This table covers 12 magnesium vacancies. Listed are defect formation energy and density of states near the Fermi level, calculated at the PBE level with VASP.

```
crystal	crystal structure	defect	defect formation energy (eV)	DOS within 0.4 eV of the Fermi level (states/eV per atom)
Mg5Hg3	P6_3/mcm	Mg vacancy (5-fold site), cell of 31 atoms	1.0	0.36
CaMgHf2P4	P4/mmm	Mg vacancy, cell of 31 atoms	3.4	0.37
MgAl2	Cmcm	Mg vacancy, cell of 35 atoms	0.7	0.44
Mg	R-3m	Mg vacancy (site 1 of 2), cell of 26 atoms	0.9	0.46
LiMg	Amm2	Mg vacancy, −1.5% biaxial strain in the (10-10) plane, cell of 31 atoms	0.7	0.45
MgRh	CsCl type	Mg vacancy, cell of 31 atoms	3.5	0.81
Sr3Mg2Zr3	P-4m2	Mg vacancy (8-fold site), cell of 31 atoms	1.2	1.45
MgIn3Pt2	R3m	Mg vacancy, cell of 23 atoms	2.0	0.42
MgBe4Au3	R3	Mg vacancy, cell of 31 atoms	1.2	0.24
MgAg2	C2/m	Mg vacancy, cell of 35 atoms	0.8	0.32
Mg2Sn2As3	R3m	Mg vacancy (3-fold site), cell of 27 atoms	1.1	0.37
Mg3FeB8	Cmmm	Mg vacancy (site 2 of 2), cell of 23 atoms	2.1	0.34
```

Knowing density of states near the Fermi level gives no clear indication of defect formation energy for these crystals. The Mg vacancy in Sr3Mg2Zr3 has the highest density of states near the Fermi level, 1.45 states/eV per atom, and the Mg vacancy in MgBe4Au3 the lowest, 0.24 states/eV per atom. All defects are neutral, and the energies refer to exchange of atoms with the pure elements.